**Crystals that contain sulfur: band gaps**

Calculations with r2SCAN+D4 in VASP gave the band gaps listed here. The table holds 13 crystals that contain sulfur. Geometry: relaxed with PBEsol before the calculations shown here. The mean atomic mass is not a calculated result. It follows from the formula.

```
crystal	structure	mean atomic mass (u)	band gap (eV)
CeS	rock salt	86	0.000
In3SbS3	R3c	80	1.274
KBiS2	R-3m	78	1.814
MgCd2TeS2	P3m1	73	0.625
InS	Pnnm	73	1.283
AgSbS2	Pmmm	73	0.000
Ga2SeS2	Cc	57	1.590
Mg3CdSe2S2	Cmm2	51	2.787
MgAg2SiS4	P1	50	1.803
K2S	antifluorite	37	2.822
Be8Se5S3	I-4m2	35	2.929
Li6HS2I	C2	23	3.583
Li4SiCS6	C2	22	1.331
```

As a rule, a larger band gap comes with a lower mean atomic mass. The rule is not strict. Mg3CdSe2S2 and Li4SiCS6 are one exception. The band gap of Mg3CdSe2S2 is larger (2.787 eV against 1.331 eV). But its mean atomic mass is higher (51 u against 22 u). 3 crystals here contain selenium. Their mean band gap is 2.435 eV. For the others, it is 1.454 eV.

A caveat: calculations of this kind cannot tell us if every crystal here can be made. Some are known only on paper.